Computed values of ionisation energy and band gap for films with (110) faces

This table holds calculated ionisation energy and band gap for 15 films with (110) faces. I ran the calculations in GPAW 26.7.0 at the PBE level. For the structures I relied on a prior relaxation with r2SCAN.

```
crystal        crystal structure                    film  ionisation energy (eV)  band gap (eV)
K2SiF6(110)                Fm-3m                   5.7 Å                   8.198           6.80
Cd2Sn3O8(110)               C2/m                  10.9 Å                   6.625           1.00
BN(110)              zinc blende                   5.1 Å                   6.280           2.49
GaN(110)             zinc blende                  11.1 Å                   5.714           1.64
Si3Sn(110)                  C2/m         3.9 Å, H-capped                   5.674           3.09
ZnSiP2(110)                I-42d                   9.5 Å                   5.578           1.00
AlN(110)             zinc blende                   7.8 Å                   5.399           2.37
GaP(110)             zinc blende                   9.7 Å                   5.298           1.06
SnPbO3(110)                 Cmcm                  12.4 Å                   5.282           1.70
Al2SbP(110)                    –   9 Å, P at the surface                   5.068           0.77
AlSb(110)                      –  9 Å, Sb at the surface                   4.884           0.81
InAs(110)            zinc blende                   6.4 Å                   4.821           0.52
Ag4WO4(110)               I4/mmm                   9.9 Å                   4.779           0.98
PbSe(110)              rock salt                  13.2 Å                   4.396           0.92
CdSiBi2(110)               I-42d                   4.6 Å                   4.366           0.42
```

I find that a higher ionisation energy usually goes with a larger band gap here. One deviation concerns Cd2Sn3O8(110) and AlN(110): with 6.625 eV against 5.399 eV, Cd2Sn3O8(110) has the higher ionisation energy, yet its band gap, 1.00 eV, is smaller than the 2.37 eV of AlN(110). The same break occurs between ZnSiP2(110) and SnPbO3(110), too. In my data ZnSiP2(110) has an ionisation energy of 5.578 eV and SnPbO3(110) one of 5.282 eV, so the ionisation energy of ZnSiP2(110) is higher. Even so, the band gap of ZnSiP2(110) comes out at 1.00 eV, which is smaller than the 1.70 eV of SnPbO3(110). The ionisation energy of K2SiF6(110), 8.198 eV, is the highest in the table, and that of CdSiBi2(110), 4.366 eV, is the lowest.